# Maximum atomic spin moment and maximum atomic orbital moment for a set of cobalt-doped crystals

The maximum atomic spin moment and maximum atomic orbital moment listed here for 8 cobalt-doped crystals are calculated values. We obtained them with PBEsol+SOC in VASP. The crystal structures were relaxed beforehand with a different method, r2SCAN.

```
crystal    crystal structure                      defect  max. spin moment of an atom (μB)  max. orbital moment of an atom (μB)
BaFeO3              P6_3/mmc  Co-doped, cell of 30 atoms                               3.6                                 0.06
Si                      Cmcm  Co-doped, cell of 60 atoms                               0.5                                 0.02
SnO2                P4_2/mnm  Co-doped, cell of 24 atoms                               0.7                                 0.07
Cu2ZnSnS4                I-4  Co-doped, cell of 32 atoms                               2.0                                 0.13
GeO2                P4_12_12  Co-doped, cell of 24 atoms                               3.0                                 0.04
LiTaO3                   R3c  Co-doped, cell of 40 atoms                               1.1                                 0.11
CuBC4N4                P-43m  Co-doped, cell of 40 atoms                               1.8                                 0.42
SrTiO3                I4/mcm  Co-doped, cell of 40 atoms                               0.7                                 0.39
```

The largest maximum atomic orbital moment here is that of Co-doped CuBC4N4, 0.42 μB, and the smallest is that of Co-doped Si, 0.02 μB. The maximum atomic orbital moment and the maximum atomic spin moment do not follow each other in any clear way here.